Crystals that contain lanthanum: formation energy, mean nearest-neighbour distance, maximum zone-centre phonon frequency without LO shift and minimum optical phonon frequency

This brief covers 10 crystals that contain lanthanum. The formation energy, mean nearest-neighbour distance, maximum zone-centre phonon frequency without LO shift and minimum optical phonon frequency in the table come from my PBEsol calculations in the unnamed code.

```
crystal,formation energy (eV/atom),mean nearest-neighbour distance (Å),"max. phonon at Γ, no LO shift (cm⁻¹)",min. optical phonon at Γ (cm⁻¹)
La2Ag17 (R-3m),-0.092,2.809,222,35.45
LaGa3Pd2 (P6/mmm),-0.790,2.720,246,66.80
LaIr3Ge2 (P6/mmm),-0.665,2.627,272,47.88
La2Al3Sn (Pmm2),-0.555,2.818,401,61.91
LaSc2F9 (Cmmm),-3.936,2.047,603,-159.41
BaLa2HfO6 (P4/mmm),-2.406,2.367,613,-298.47
LaAlO3 (cubic perovskite),-3.397,2.042,672,150.15
LaYGa2O6 (P4/mmm),-2.631,2.063,765,-147.85
Ba2LaTaO6 (R-3),-3.169,2.171,773,31.34
LaYV2O8 (I-4),-3.055,1.837,833,114.84
```

The mean nearest-neighbour distance and the formation energy tend to rise together in this table. Compare LaSc2F9 with LaYV2O8: LaSc2F9 has the larger mean nearest-neighbour distance (2.047 Å versus 1.837 Å), but a formation energy (-3.936 eV/atom) that is lower than that of LaYV2O8 (-3.055 eV/atom). The highest formation energy in the table belongs to La2Ag17, at -0.092 eV/atom, and the lowest to LaSc2F9, at -3.936 eV/atom. Negative entries in this table are imaginary frequencies. They show that the structure is not stable in this form.